The table lists 8 indium-doped crystals. For each crystal it gives the maximum atomic spin moment and maximum gap near the Fermi level. All values were calculated with LDA in CP2K 2026.2. The structures used here come from a relaxation with PBEsol.

```
crystal   crystal structure                      defect  max. spin moment of an atom (μB)  max. gap near the Fermi level (eV)
Ge2SiN4                  P1  In-doped, cell of 28 atoms                               0.2                                2.67
Si3Ge3N8                 C2  In-doped, cell of 28 atoms                               0.2                                2.30
SnF2               P4_12_12  In-doped, cell of 24 atoms                               0.8                                1.64
Si2SnO6                  C2  In-doped, cell of 36 atoms                               0.2                                3.15
MnGeO3                  R-3  In-doped, cell of 40 atoms                               4.7                                0.74
La2Ti2O7             Cmc2_1  In-doped, cell of 44 atoms                               0.5                                2.45
SnPbF4               C222_1  In-doped, cell of 24 atoms                               0.7                                1.37
ZnSe            zinc blende  In-doped, cell of 32 atoms                               0.3                                0.83
```

The maximum gap near the Fermi level mostly falls as the maximum atomic spin moment grows. A few crystals may break this pattern. An exception: In-doped SnF2 has a maximum atomic spin moment of 0.8 μB, above the 0.3 μB of In-doped ZnSe. Its maximum gap near the Fermi level, 1.64 eV, is larger than the 0.83 eV of In-doped ZnSe. 3 crystals contain oxygen. Their mean maximum atomic spin moment is 1.8 μB. The mean for the others is 0.4 μB.